This table collects maximum shift of a host atom and maximum gap near the Fermi level for 10 point defects in crystals that contain mercury, each calculated with PBE in VASP.

| crystal | crystal structure | defect | max. shift of a host atom (Å) | max. gap near the Fermi level (eV) |
|---|---|---|---|---|
| Cd2HgTe3 | I-4m2 | Te vacancy (next to 2 Cd and 2 Hg), cell of 29 atoms | 2.41 | 0.6 |
| Mg2Zn2HgTe5 | R3m | Mg interstitial, cell of 31 atoms | 1.95 | 0.4 |
| HgCdTe2 | R3m | Hg-on-Te antisite (next to 1 Cd and 3 Hg), cell of 28 atoms | 0.45 | 0.4 |
| CdHgTeSe | R3m | Te vacancy, cell of 27 atoms | 0.83 | 0.7 |
| MgZn2Hg3S6 | P3m1 | Zn-on-Hg antisite (site 3 of 3), cell of 36 atoms | 0.19 | 0.4 |
| ZnCd2HgTe4 | I-4 | Te-on-Hg antisite, cell of 40 atoms | 0.32 | 0.4 |
| ZnCdHgTe3 | P3m1 | Te vacancy (next to 1 Cd and 3 Hg), cell of 23 atoms | 2.69 | 0.8 |
| MgHgF4 | Cmmm | Hg-on-Mg antisite, −0.8% biaxial strain in the (100) plane, cell of 24 atoms | 0.50 | 1.7 |
| MgHgS2 | R3m | Mg-on-Hg antisite, cell of 28 atoms | 0.11 | 1.0 |
| Li2HgI4 | P-42m | I vacancy, cell of 27 atoms | 0.75 | 1.4 |

No clear trend links maximum shift of a host atom to maximum gap near the Fermi level in this set. Averaged over the 6 crystals that contain tellurium, the maximum gap near the Fermi level is 0.6 eV. The remaining crystals average 1.1 eV.